Computed values of gap between filled and empty levels and defect formation energy for point defects in crystals that contain titanium

This table holds calculated gap between filled and empty levels and defect formation energy for 7 point defects in crystals that contain titanium. I ran the calculations in Quantum ESPRESSO at the PBEsol level.

```
crystal      crystal structure                                               defect  gap between filled and empty levels (eV)  defect formation energy (eV)
TiNiGe                    Pnma                     H interstitial, cell of 25 atoms                                      0.00                         0.047
TiHg4GeSe8                  C2           Hg vacancy (site 2 of 3), cell of 27 atoms                                      0.59                         1.508
HfTiO4                    C2/m                         Hf vacancy, cell of 35 atoms                                      0.11                        17.165
ZrTi3O8                   Cmmm    Zr-on-Ti antisite (site 2 of 2), cell of 24 atoms                                      2.17                        -0.826
TiNiSn            half-Heusler                    Ni interstitial, cell of 25 atoms                                      0.00                         0.290
Li8TiO6                 P6_3cm  O vacancy (next to 4 Li and 1 Ti), cell of 29 atoms                                      1.37                         6.387
Ti4Pt4SiGe3               Amm2           Ti vacancy (site 1 of 3), cell of 23 atoms                                      0.00                         4.456
```

No crystal here has a defect formation energy above that of the Hf vacancy in HfTiO4 (17.165 eV) or below that of the Zr-on-Ti antisite in ZrTi3O8 (-0.826 eV). Knowing the defect formation energy of a crystal in this table tells little about its gap between filled and empty levels. A mean defect formation energy of 7.575 eV is found for the 3 crystals that contain oxygen, against 1.575 eV for the remaining ones.